The table lists formation energy and density for 10 crystals that contain vanadium. We compute all values with PBE in GPAW.

```
crystal    structure  formation energy (eV/atom)  density (g/cm³)
Ta2VC3          Immm                       -0.57             11.7
Hf2TaVC2          Cm                       -0.54             11.7
Ta3Nb2VN6         P3                       -1.14             10.6
TaVC2         P4/mmm                       -0.52             10.3
NbVC2          Fd-3m                       -0.51              6.9
VN           WC type                       -1.12              6.2
TiVC2           Imma                       -0.67              5.3
NbVO4          I-4m2                       -2.47              4.6
NbVO5         Pmn2_1                       -2.44              3.9
NbVO5         Pmc2_1                       -2.41              3.3
```

Among these crystals, NbVC2 shows the highest formation energy (-0.51 eV/atom), while NbVO4 shows the lowest (-2.47 eV/atom). We see a general tendency for a higher density to go with a higher formation energy. Not every pair follows the pattern. For Ta2VC3 and NbVC2, the densities are 11.7 g/cm³ and 6.9 g/cm³, so Ta2VC3 has the higher density, yet the formation energies are -0.57 eV/atom and -0.51 eV/atom, and the formation energy of Ta2VC3 is the lower one. For the 3 entries that contain oxygen, the mean formation energy comes to -2.44 eV/atom. The other entries give -0.72 eV/atom.